Listed below are the shear modulus, density of states near the Fermi level and elastic constant C44 of 13 crystals of two elements. The values were calculated with the unnamed plane-wave code at the HSE06 level.

```
crystal     structure  shear modulus (GPa)  DOS within 0.2 eV of the Fermi level (states/eV per atom)  C44 (GPa)
PtPb2        fluorite                   18                                                      0.403         13
Gd2C             R-3m                   27                                                      0.383         13
VMo         CsCl type                   44                                                      0.550         18
Cd2Si    antifluorite                   24                                                      0.163         26
Lu2C             R-3m                   50                                                      0.295         29
In2Ni          P4/mmm                   40                                                      0.392         30
RhPb        NiAs type                   41                                                      0.303         82
AlPd        CsCl type                   59                                                      0.256         85
TaMo7          P4/mmm                  134                                                      0.449        113
NbGe2          P6_222                  124                                                      0.330        119
CoMo2          I4/mcm                  124                                                      0.736        142
Ni4W             I4/m                  103                                                      0.515        148
VRu3       Cu3Au type                  167                                                      0.853        207
```

Crystals with a higher elastic constant C44 tend to show a higher shear modulus as well. One counterexample is found in Ni4W, whose elastic constant C44 is higher than that of TaMo7 (148 GPa against 113 GPa) while its shear modulus is lower (103 GPa against 134 GPa). The shear moduli range from 18 GPa for PtPb2 to 167 GPa for VRu3.